Crystals of two elements compared by density, volume per atom and formation energy

We calculate the density, volume per atom and formation energy of 16 crystals of two elements. We use rev-vdW-DF2 and run the calculations in CP2K 2026.2. The table below shows the results. The column of mean atomic mass needs no calculation. The formula determines it.

| crystal | structure | mean atomic mass (u) | density (g/cm³) | volume per atom (Å³) | formation energy (eV/atom) |
|---|---|---|---|---|---|
| Se7S | Cm | 73.11 | 5.120 | 23.713 | 0.11 |
| PtAs2 | CdI2 type | 114.97 | 10.003 | 19.087 | -0.15 |
| Ti3Nb | Cu3Au type | 59.13 | 5.664 | 17.335 | 0.08 |
| TiTa | R-3m | 114.41 | 10.677 | 17.794 | 0.15 |
| Al3Pd2 | P-3m1 | 58.76 | 6.025 | 16.194 | -0.74 |
| Pt2W | I4/mmm | 191.33 | 20.354 | 15.610 | -0.23 |
| NbW2 | I4/mmm | 153.53 | 15.389 | 16.566 | -0.04 |
| WSe3 | P4/ncc | 105.19 | 5.913 | 29.537 | 0.00 |
| SeS3 | Im-3m | 43.79 | 3.873 | 18.775 | 0.23 |
| TaAs2 | I4/mmm | 110.26 | 10.761 | 17.014 | -0.21 |
| GaPd2 | P-62m | 94.19 | 10.453 | 14.962 | -0.55 |
| SeS3 | Cmc2_1 | 43.79 | 3.349 | 21.712 | 0.13 |
| Bi8Se9 | R-3m | 140.15 | 7.620 | 30.544 | -0.32 |
| LaIr3 | R-3m | 178.89 | 15.912 | 18.669 | -0.46 |
| Ta3C2 | P-3m1 | 113.37 | 14.797 | 12.723 | -0.65 |
| TaS2 | P6_3/mmc | 81.69 | 7.080 | 19.160 | -1.27 |

SeS3 (Cmc2_1) shows the lowest density, 3.349 g/cm³. Pt2W shows the highest, 20.354 g/cm³. Crystals with a higher density mostly have a higher mean atomic mass as well. An exception is TaAs2 against Bi8Se9: TaAs2 has the higher density of the two (10.761 g/cm³ against 7.620 g/cm³), yet its mean atomic mass of 110.26 u is lower than that of Bi8Se9 (140.15 u). Compare the volumes per atom: 30.544 Å³ for Bi8Se9 and 17.014 Å³ for TaAs2. The extra room in Bi8Se9 more than offsets its heavier atoms. That is why Bi8Se9 is the less dense crystal. Another exception comes from Al3Pd2 and Se7S. The density of Al3Pd2 is 6.025 g/cm³, and that of Se7S is 5.120 g/cm³. So Al3Pd2 has the higher density. Still, its mean atomic mass of 58.76 u is lower than the 73.11 u of Se7S. Why is Se7S less dense than Al3Pd2 when its atoms are heavier? The volume per atom of Se7S is 23.713 Å³, while that of Al3Pd2 is 16.194 Å³. Since density is mass divided by volume per atom, this larger volume outweighs the larger mass. Group the crystals. Those that contain selenium (5 of them) average 5.175 g/cm³ in density. The remaining ones average 11.556 g/cm³.